For 10 sulfur vacancies, the defect formation energy, gap between filled and empty levels and outward shift of the neighbours given below were calculated with PBEsol in the unnamed code.

```
crystal,crystal structure,defect,defect formation energy (eV),gap between filled and empty levels (eV),mean outward shift of neighbours (Å)
Zr2SN2,P6_3/mmc,"S vacancy, cell of 39 atoms",3.715,0.027,-0.01
Ge2SeS,–,"S vacancy, sheet, cell of 35 atoms",2.143,0.580,-0.39
CdHg4S5,I-4m2,"S vacancy (site 3 of 3), cell of 29 atoms",1.954,0.722,-0.31
CdHgSeS,Pmm2,"S vacancy, cell of 31 atoms",1.954,0.860,-0.14
ZnCd5S6,P3m1,"S vacancy (site 4 of 6), cell of 47 atoms",3.160,0.939,-0.04
Cd3SeS2,P3m1,"S vacancy (site 1 of 2), cell of 53 atoms",2.902,1.016,-0.31
ZnS,P6_3mc,"S vacancy (site 2 of 2), cell of 31 atoms",2.148,1.519,-0.17
CdS,R3m,"S vacancy, −0.75% biaxial strain in the (111) plane, cell of 31 atoms",1.407,1.742,-0.31
KAuS,Cmcm,"S vacancy, cell of 23 atoms",2.276,2.072,-0.19
Al2H2SO3,–,"S vacancy, sheet, cell of 31 atoms",0.436,2.992,-1.41
```

The outward shift of the neighbours ranges from -1.41 Å for the S vacancy in Al2H2SO3 to -0.01 Å for the S vacancy in Zr2SN2. Ordered by defect formation energy, the crystals fall roughly into the same order of outward shift of the neighbours. One departure from this trend concerns the S vacancy in Cd3SeS2 and the S vacancy in CdHgSeS. Although the defect formation energy of the S vacancy in Cd3SeS2 is higher (2.902 eV versus 1.954 eV), its outward shift of the neighbours is smaller (-0.31 Å versus -0.14 Å).